In the table that follows, 10 point defects in crystals that contain arsenic are listed together with their gap between filled and empty levels and maximum atomic spin moment, as calculated with r2SCAN in VASP 6.6.1. The crystal structures had been relaxed beforehand with PBEsol.

| crystal | crystal structure | defect | gap between filled and empty levels (eV) | max. spin moment of an atom (μB) |
|---|---|---|---|---|
| NaMnAs | P4/nmm | Na-on-As antisite, cell of 24 atoms | 0.077 | 3.90 |
| Al2In2Sb3As | Pmm2 | Ti-doped, cell of 32 atoms | 0.442 | 0.88 |
| Ga3Sb2As | Pm | Ti-doped, cell of 24 atoms | 0.000 | 0.73 |
| NaAs3H2O9 | P-1 | H vacancy (site 2 of 2), cell of 29 atoms | 0.288 | 0.57 |
| LiAsO3 | R-3 | F-doped, cell of 40 atoms | 0.871 | 0.28 |
| MgSiAs2 | I-42d | Si-on-As antisite, cell of 32 atoms | 0.446 | 0.20 |
| CdAs2O6 | P-31m | Ge-doped, cell of 27 atoms | 0.000 | 0.08 |
| Al3As2P | I-4m2 | As vacancy, cell of 53 atoms | 0.000 | 0.04 |
| Ca2AsCl | P3m1 | Cl vacancy, cell of 35 atoms | 0.612 | 0.03 |
| GaIn3As2P2 | Amm2 | As-on-In antisite (site 1 of 2), cell of 32 atoms | 0.000 | 0.00 |

The largest maximum atomic spin moment in the table is found for the Na-on-As antisite in NaMnAs (3.90 μB), and the smallest maximum atomic spin moment for the As-on-In antisite in GaIn3As2P2 (0.00 μB). Within this set of crystals, the gap between filled and empty levels shows no evident dependence on the maximum atomic spin moment.